The table lists 11 crystals that contain aluminium together with their minimum direct gaps, calculated with r2SCAN in VASP. The structures used here are those obtained earlier by relaxation with PBEsol. The mean atomic mass is determined by the formula alone and requires no calculation.

| crystal | structure | minimum direct gap (eV) | mean atomic mass (u) |
|---|---|---|---|
| Al2GaN3 | Pm | 3.72 | 28 |
| Al4GaInN6 | Cm | 2.91 | 31 |
| ScAlN2 | Pmc2_1 | 2.75 | 25 |
| RbAlPBr | Cc | 2.53 | 56 |
| Al2AsP | Cm | 2.08 | 40 |
| Al4AsP3 | Cm | 2.05 | 34 |
| Al2GaAsP2 | Imm2 | 1.88 | 43 |
| AlInCu2O4 | C2/m | 1.54 | 42 |
| AlGaIn2As2P2 | Pmm2 | 1.19 | 67 |
| AlBAs2 | R3m | 0.82 | 47 |
| Al3Ga4InSb8 | R3m | 0.43 | 91 |

Of all crystals listed, Al2GaN3 has the largest minimum direct gap (3.72 eV) and Al3Ga4InSb8 the smallest (0.43 eV). A larger minimum direct gap goes, as a rule, with a lower mean atomic mass. Of RbAlPBr and AlInCu2O4, it is RbAlPBr that has the larger minimum direct gap (2.53 eV, against 1.54 eV for AlInCu2O4). Its mean atomic mass, however, is higher: 56 u against 42 u. The mean minimum direct gap is 3.13 eV over the 3 crystals that contain nitrogen and 1.56 eV over the remaining ones.